Crystals of space group Pm that contain germanium: Poisson's ratio, longitudinal speed of sound and maximum zone-centre phonon frequency without LO shift

For 17 crystals of space group Pm that contain germanium we give the Poisson's ratio, longitudinal speed of sound and maximum zone-centre phonon frequency without LO shift. All values were computed with MACE-MPA-0 using MACE. Not every crystal here need be one that can be made, since some exist only on paper, and the calculations do not settle this.

```
crystal,Poisson's ratio,longitudinal speed of sound (km/s),"max. phonon at Γ, no LO shift (cm⁻¹)"
CoPt5Si2Ge,0.3922,4.09,358.6
Pt4SiGe3,0.3594,4.11,338.5
PdPt3SiGe3,0.3505,4.17,323.3
CoNi2AgGe4,0.3337,4.42,256.0
Ni2PtRuGe4,0.3334,4.58,260.7
SiGePbN4,0.3419,4.71,790.5
Ni2Pt2Si3Ge,0.3153,5.03,369.6
CoPd5Si2Ge,0.3540,5.05,361.4
HfTa3Si3Ge,0.2895,5.07,426.9
Pd4Si3Ge,0.3191,5.09,313.1
HfSiGeN4,0.4041,5.52,844.5
CdGeH2O4,0.2813,5.76,2794.7
Ti2V2Si3Ge,0.2390,7.15,437.7
HfSi4GeN8,0.3470,7.67,956.0
HfSi2GeO8,0.2452,8.28,871.4
ZrSi2GeO8,0.2531,9.10,856.5
TiSi2GeO8,0.2274,9.74,879.8
```

CdGeH2O4 has the highest maximum zone-centre phonon frequency without LO shift in the table (2794.7 cm⁻¹) and CoNi2AgGe4 the lowest (256.0 cm⁻¹). On the whole, the longitudinal speed of sound is higher where the maximum zone-centre phonon frequency without LO shift is higher. The tendency does not hold for CoPt5Si2Ge and Ni2PtRuGe4. Although CoPt5Si2Ge has the higher maximum zone-centre phonon frequency without LO shift of the two (358.6 cm⁻¹, 260.7 cm⁻¹), its longitudinal speed of sound of 4.09 km/s is lower than the 4.58 km/s of Ni2PtRuGe4. The series TiSi2GeO8 879.8 cm⁻¹, ZrSi2GeO8 856.5 cm⁻¹, HfSi2GeO8 871.4 cm⁻¹ varies one element down a group, yet the maximum zone-centre phonon frequency without LO shift shows no steady trend. HfSiGeN4 (844.5 cm⁻¹) and ZrSi2GeO8 (856.5 cm⁻¹) are close in maximum zone-centre phonon frequency without LO shift. Their longitudinal speeds of sound, 5.52 km/s and 9.10 km/s, are not.